Films that contain indium: electron affinity, ionisation energy and minimum direct gap

Here we look at 9 films that contain indium. Their electron affinity, ionisation energy and minimum direct gap were calculated with PBEsol in CP2K and are given in the table. We took the crystal structures as relaxed beforehand with r2SCAN.

<table>
<tr><th>crystal</th><th>crystal structure</th><th>film</th><th>electron affinity (eV)</th><th>ionisation energy (eV)</th><th>minimum direct gap (eV)</th></tr>
<tr><td>Ga2In3As3P2(11-20)</td><td>R3m</td><td>4.1 Å</td><td>3.593</td><td>5.245</td><td>1.84</td></tr>
<tr><td>Ga3In2As4P(11-20)</td><td>R3m</td><td>4.1 Å</td><td>3.681</td><td>5.249</td><td>1.75</td></tr>
<tr><td>InGaZnO4(11-20)</td><td>R3m</td><td>6.6 Å</td><td>4.835</td><td>6.355</td><td>1.63</td></tr>
<tr><td>Al2In3As3P2(010)</td><td>Cm</td><td>8.3 Å</td><td>3.934</td><td>5.225</td><td>1.44</td></tr>
<tr><td>Al2InSb3(100)</td><td>I-4m2</td><td>4.4 Å</td><td>3.818</td><td>5.002</td><td>1.18</td></tr>
<tr><td>AlInCu2O4(10-10)</td><td>P-3m1</td><td>8.0 Å</td><td>4.645</td><td>4.883</td><td>0.79</td></tr>
<tr><td>Sc4InN5(010)</td><td>Immm</td><td>6.8 Å</td><td>3.279</td><td>3.932</td><td>0.78</td></tr>
<tr><td>In2O3(100)</td><td>C2/m</td><td>5.8 Å</td><td>5.692</td><td>6.426</td><td>0.73</td></tr>
<tr><td>AlGaIn3P5(11-20)</td><td>R3m</td><td>6.1 Å</td><td>4.790</td><td>5.435</td><td>0.69</td></tr>
</table>

As a rule of thumb for this table, the electron affinity is larger in crystals whose ionisation energy is higher. The tendency does not hold everywhere. Compare Ga2In3As3P2(11-20) and AlInCu2O4(10-10): the ionisation energy is 5.245 eV for Ga2In3As3P2(11-20) and 4.883 eV for AlInCu2O4(10-10), while the electron affinity is 3.593 eV for Ga2In3As3P2(11-20) and 4.645 eV for AlInCu2O4(10-10), so the electron affinity of Ga2In3As3P2(11-20) is smaller. In2O3(100) has the highest ionisation energy here, 6.426 eV, while Sc4InN5(010) has the lowest ionisation energy, 3.932 eV. Averaged over the 3 crystals that contain oxygen, the ionisation energy is 5.888 eV. For the rest it is 5.015 eV.